Computed work function, surface energy and density of states near the Fermi level, films with (100) faces

The table below lists the work function, surface energy and density of states near the Fermi level of 13 films with (100) faces, which I calculated with PBE in Quantum ESPRESSO 7.5.

```
crystal,crystal structure,film,work function (eV),surface energy (J/m²),DOS within 0.2 eV of the Fermi level (states/eV per atom)
LiLaVO4(100),P4/nmm,3.8 Å,2.617,0.668,0.35
Y2AlGe2Sn(100),C2/m,5.2 Å,3.133,1.016,0.39
TaV(100),P2_1/m,8.3 Å,3.746,2.590,1.63
LaRh2As2(100),P4/nmm,8.7 Å,3.935,0.919,0.53
TaVN2(100),Imm2,4.3 Å,3.984,3.083,1.12
LaIrSi3(100),I4mm,6.4 Å,3.990,1.224,0.39
Nb2Mo3(100),C2/m,6.5 Å,4.051,3.028,1.21
TiFeB2(100),Pmn2_1,9.1 Å,4.149,3.063,0.59
HfPtSi2(100),Pmn2_1,8.2 Å,4.246,1.085,0.38
CoPdSi2(100),P2_1,9.3 Å,4.600,0.843,0.46
MnAlGe(100),P4/nmm,7.8 Å,4.606,1.368,0.60
Pt2SiGe(100),Pmn2_1,7.3 Å,4.737,1.231,0.43
TiNbO4(100),Cmmm,13.4 Å,4.737,0.536,0.50
```

As a rule in this table, a higher surface energy goes together with a higher density of states near the Fermi level. HfPtSi2(100) and TiNbO4(100) go against this. HfPtSi2(100) has the higher surface energy of the two, 1.085 J/m² compared with 0.536 J/m², but its density of states near the Fermi level, 0.38 states/eV per atom, is lower than the 0.50 states/eV per atom of TiNbO4(100). The surface energy is almost equal for Nb2Mo3(100) and TiFeB2(100), 3.028 J/m² against 3.063 J/m², yet the density of states near the Fermi level differs clearly, 1.21 states/eV per atom against 0.59 states/eV per atom. Mean surface energy: 0.937 J/m² for the 3 crystals that contain lanthanum, 1.784 J/m² for the others. I get the highest surface energy for TaVN2(100), at 3.083 J/m², and the lowest surface energy for TiNbO4(100), at 0.536 J/m².